### Calculated band gaps of crystals of space group Cm

This table collects calculated band gaps for 15 crystals of space group Cm. The calculations were carried out in VASP 6.6.1 with TPSS. The crystal structures had already been relaxed with PBEsol before these calculations were done. The mean atomic mass in the table is not a calculated result, as it follows directly from the chemical formula.

```
crystal	band gap (eV)	mean atomic mass (u)
LaP3O8	4.4	29.99
AlGa3O6	2.8	33.21
LaAs3O8	2.1	40.97
LaSb3O8	1.6	52.68
Sc3AlIn2N6	1.1	39.63
Al4Sb3As	1.0	68.52
Al4GaInSb2As4	0.9	69.64
LaBi3O8	0.9	74.49
AlGa2InSe6	0.6	75.51
Ge3SnTe4	0.2	105.88
Ge3PbSe4	0.2	92.62
GaCuTeSe	0.0	84.96
Ca2Si2As3Br3	0.0	60.08
La4B2NO4	0.0	59.57
Ge2Sb2Te3Se2	0.0	103.28
```

For LaP3O8 4.4 eV, LaAs3O8 2.1 eV, LaSb3O8 1.6 eV, LaBi3O8 0.9 eV, where one element moves down a group, each step gives a lower value of the band gap. Broadly speaking, the mean atomic mass falls as the band gap rises, though there are some exceptions. AlGa2InSe6 and La4B2NO4 are a case where the tendency fails, since AlGa2InSe6 has the larger band gap (0.6 eV compared with 0.0 eV) but a mean atomic mass that is higher (75.51 u compared with 59.57 u). Averaged over the 6 crystals that contain oxygen, the band gap is 2.0 eV, compared with 0.4 eV for the rest. These results do not show whether all of the crystals can be made in practice, and some of them have only been proposed on paper.